The table below lists the maximum shift of a host atom and outward shift of the neighbours of 9 cadmium vacancies. All values were calculated with SevenNet-l3i5 in SevenNet 0.13.0.

| crystal | crystal structure | defect | max. shift of a host atom (Å) | mean outward shift of neighbours (Å) |
|---|---|---|---|---|
| Cd4Te3Se | R3m | Cd vacancy (site 2 of 2), −3% biaxial strain in the (111) plane, cell of 31 atoms | 0.531 | -0.4 |
| ZnCd2Te3 | P3m1 | Cd vacancy (site 2 of 2), cell of 23 atoms | 0.280 | -0.3 |
| ZnCdSeS | P3m1 | Cd vacancy (next to 3 S and 1 Se), cell of 31 atoms | 0.202 | -0.2 |
| Cd3As2 | P4_2/nmc | Cd vacancy (site 2 of 3), cell of 39 atoms | 0.412 | -0.1 |
| MgCd2Te2S | I-4m2 | Cd vacancy, cell of 29 atoms | 0.346 | -0.1 |
| MgCd5S6 | P3m1 | Cd vacancy (site 3 of 5), cell of 47 atoms | 0.211 | -0.1 |
| MgCd2O3 | P-3m1 | Cd vacancy, cell of 23 atoms | 0.119 | 0.1 |
| CdFeO2 | R-3m | Cd vacancy, cell of 27 atoms | 0.199 | 0.2 |
| MgZnCd2O4 | Pm | Cd vacancy (site 1 of 2), cell of 31 atoms | 0.532 | 0.2 |

The outward shift of the neighbours and the maximum shift of a host atom did not appear to be related in any clear way. The Cd vacancy in MgZnCd2O4 had the largest maximum shift of a host atom of all the crystals, 0.532 Å, whereas the maximum shift of a host atom of the Cd vacancy in MgCd2O3 was the smallest, 0.119 Å.